Listed below are 19 crystals that contain platinum with their elastic constant C11 and Young's modulus, all calculated with PBEsol using VASP 6.6.1.

| crystal | C11 (GPa) | Young's modulus (GPa) |
|---|---|---|
| LiAl2Pt (Heusler) | 178.0 | 175.96 |
| NbCo2Pt (P4/mmm) | 429.8 | 373.86 |
| PdPtTe4 (P-3m1) | 142.6 | 86.34 |
| LiInPt2 (P4/mmm) | 214.4 | 168.13 |
| PtSn3S8 (R-3m) | 78.0 | 69.75 |
| MnPtP (half-Heusler) | 155.9 | 19.17 |
| LiInPtSn (F-43m) | 110.8 | 61.67 |
| Hf2NiPtSn2 (R3m) | 245.4 | 193.52 |
| ZnAgPt2 (P4/mmm) | 252.7 | 170.83 |
| Na2PtH6 (Fm-3m) | 45.2 | 41.30 |
| PdPt (P4/mmm) | 370.1 | 194.07 |
| InPt5P (P4/mmm) | 310.9 | 187.75 |
| TiAlCuPt (F-43m) | 195.6 | 124.83 |
| Ba2NiPtO6 (P3m1) | 137.5 | 59.71 |
| PdPtSe2 (P-3m1) | 152.5 | 28.69 |
| AlPt3 (I4/mcm) | 400.8 | 237.02 |
| In4Pt (Im-3m) | 105.6 | 83.17 |
| FePdPt2 (P4/mmm) | 320.1 | 234.87 |
| Pt5Mo (P-62m) | 447.2 | 213.41 |

The highest Young's modulus in the table belongs to NbCo2Pt, at 373.86 GPa, and the lowest to MnPtP, at 19.17 GPa. The elastic constant C11 and the Young's modulus tend to rise together across the table. MnPtP and PtSn3S8 are one exception to this tendency: MnPtP has the higher elastic constant C11 (155.9 GPa against 78.0 GPa), yet its Young's modulus is lower (19.17 GPa against 69.75 GPa).